# Films with (110) faces: net spin moment per atom and work function

Listed here are 18 films with (110) faces with their net spin moment per atom and work function. All values were calculated with LDA in SIESTA. Structural relaxation preceded the calculations and was done with PBEsol.

| crystal | crystal structure | film | net moment per atom (μB) | work function (eV) |
|---|---|---|---|---|
| Fe(110) | bcc | 5.9 Å | 2.5 | 5.00 |
| MnFeCo2(110) | P4mm | 3.4 Å | 2.3 | 4.66 |
| FeCo(110) | CsCl type | 15.8 Å | 2.2 | 4.96 |
| MnFeNiPd(110) | Pmm2 | 4.3 Å | 2.0 | 4.76 |
| Fe2NiPt(110) | Pmmm | 4.2 Å | 1.8 | 5.03 |
| Fe3Sn(110) | Fm-3m | 8.4 Å | 1.7 | 4.60 |
| FeNi(110) | P4/mmm | 10.5 Å | 1.7 | 4.55 |
| AlFe3(110) | Fm-3m | 8.0 Å | 1.6 | 4.79 |
| MnNiSb(110) | half-Heusler | 10.3 Å | 1.3 | 4.46 |
| In2Fe3Rh5(110) | – | 10 Å, In at the surface | 1.3 | 4.47 |
| MnRh2Sn(110) | Heusler | 6.6 Å | 1.1 | 4.63 |
| Fe3NiB2(110) | Fmm2 | 3.6 Å | 1.1 | 4.57 |
| MnAlNi2(110) | Heusler | 6.1 Å | 1.0 | 4.78 |
| Mn2AlW(110) | Heusler | 4.1 Å | 0.7 | 4.79 |
| Ni(110) | fcc | 11.0 Å | 0.6 | 4.37 |
| TiMnGa2(110) | Pmmm | 6.6 Å | 0.6 | 4.48 |
| HfTiCrN3(110) | I4mm | 6.5 Å | 0.4 | 3.08 |
| TiCo2Sn(110) | Heusler | 6.4 Å | 0.0 | 4.29 |

Of all entries, Fe2NiPt(110) has the largest work function (5.03 eV) and HfTiCrN3(110) the smallest (3.08 eV). Where the work function is larger, the net spin moment per atom is in most cases larger too. This does not hold for Mn2AlW(110) and FeNi(110). The work function of Mn2AlW(110) is larger (4.79 eV against 4.55 eV), while its net spin moment per atom is smaller (0.7 μB against 1.7 μB).